To get a feel for how such data can be read, we start from a table of 9 point defects in crystals that contain selenium. Their change in volume per atom and maximum gap near the Fermi level were calculated with PBE+D3(BJ) in GPAW.

```
crystal,crystal structure,defect,change in volume (%),max. gap near the Fermi level (eV)
Mo2SeS3,P-3m1,"Sb-doped, cell of 36 atoms",0.495,0.241
Ga3InSe4,Cm,8.33% Si,-0.265,0.408
HfSe2,CdI2 type,"Lu-doped, cell of 27 atoms",0.118,0.314
WMoSe4,P-6m2,6.25% Cl,-0.838,0.561
Sn2SeS3,P3m1,"I-doped, cell of 24 atoms",2.828,0.720
GaInTeSe,P-6m2,12.5% Si,-0.040,0.222
W4Te3Se5,P3m1,11.1% I,-0.052,0.348
Se,P3_221,1.85% Te,0.895,0.394
WMoSeS3,P3m1,8.33% P,-0.929,0.326
```

Of all the crystals listed, I-doped Sn2SeS3 has the largest change in volume per atom (2.828 %) and WMoSeS3 with 8.33% P the smallest (-0.929 %). For these crystals, the maximum gap near the Fermi level varies without any clear link to the change in volume per atom. If we separate the crystals that contain tungsten from the others, we find a mean change in volume per atom of -0.606 % for these 3 and 0.672 % for the remaining ones.